The table below lists the minimum direct gaps of 11 crystals of three elements, as calculated with PW91 in FLEUR. The calculations use structures that had previously been relaxed with LDA. The mean atomic mass follows from the formula of each crystal and is not among the calculated results.

```json
[
  {"crystal": "Sc3AlN4", "structure": "Cmmm", "mean atomic mass (u)": 27, "minimum direct gap (eV)": 0.2},
  {"crystal": "Al3InN4", "structure": "Cmmm", "mean atomic mass (u)": 31, "minimum direct gap (eV)": 3.4},
  {"crystal": "Sc7InN8", "structure": "Cmmm", "mean atomic mass (u)": 34, "minimum direct gap (eV)": 0.2},
  {"crystal": "Sc3InN4", "structure": "Cmmm", "mean atomic mass (u)": 38, "minimum direct gap (eV)": 0.8},
  {"crystal": "AlAgO2", "structure": "R-3m", "mean atomic mass (u)": 42, "minimum direct gap (eV)": 2.3},
  {"crystal": "Y3InN4", "structure": "Cmmm", "mean atomic mass (u)": 55, "minimum direct gap (eV)": 0.8},
  {"crystal": "CsBr2F", "structure": "P4/mmm", "mean atomic mass (u)": 78, "minimum direct gap (eV)": 1.9},
  {"crystal": "In3AsP2", "structure": "P3m1", "mean atomic mass (u)": 80, "minimum direct gap (eV)": 0.3},
  {"crystal": "K2PtBr6", "structure": "Fm-3m", "mean atomic mass (u)": 84, "minimum direct gap (eV)": 0.9},
  {"crystal": "CdPbS2", "structure": "R3m", "mean atomic mass (u)": 96, "minimum direct gap (eV)": 1.8},
  {"crystal": "HgPbS2", "structure": "R3m", "mean atomic mass (u)": 118, "minimum direct gap (eV)": 1.0}
]
```

Ordering the crystals by minimum direct gap does not bring any evident order to their mean atomic mass. If we separate the 3 crystals that contain scandium from the rest, we find a mean minimum direct gap of 0.4 eV for them and of 1.6 eV for the others.